Volume per atom and formation energy across crystals that contain phosphorus

This memo reports volume per atom and formation energy for 15 crystals that contain phosphorus. All values come from PBEsol calculations in VASP 6.6.1.

| crystal | volume per atom (Å³) | formation energy (eV/atom) |
|---|---|---|
| In4BiSb2P (Pmm2) | 32.862 | -0.03 |
| Ba2Ag2SbP (P-6m2) | 28.073 | -0.73 |
| Ga3Sb2P (P3m1) | 25.650 | -0.15 |
| In7P (P-6m2) | 24.283 | 0.11 |
| Ga3InSb2P6 (P-4m2) | 23.909 | 0.03 |
| Si3GeSn2P8 (Pm) | 23.689 | 0.04 |
| LiCu4Sb2P (P4/mmm) | 20.037 | -0.01 |
| Mg3Ag2P2Te (P4/mmm) | 19.518 | -0.32 |
| NbAlP2Cl2 (P2/m) | 18.227 | -0.51 |
| MnCdSn2P2N2 (P3m1) | 17.771 | 0.21 |
| Lu4P2O3 (P-6m2) | 16.413 | -2.53 |
| EuNiAgP2 (I-4m2) | 16.130 | -0.68 |
| HfMoP (P-62m) | 15.289 | -1.06 |
| MoP2 (P6_3/mmc) | 14.777 | 0.20 |
| Fe3NiP2 (Pmn2_1) | 10.576 | -0.60 |

These results do not tie the formation energy to the volume per atom in any consistent way. The mean volume per atom is 26.106 Å³ over the 5 crystals that contain antimony and 17.667 Å³ over the others.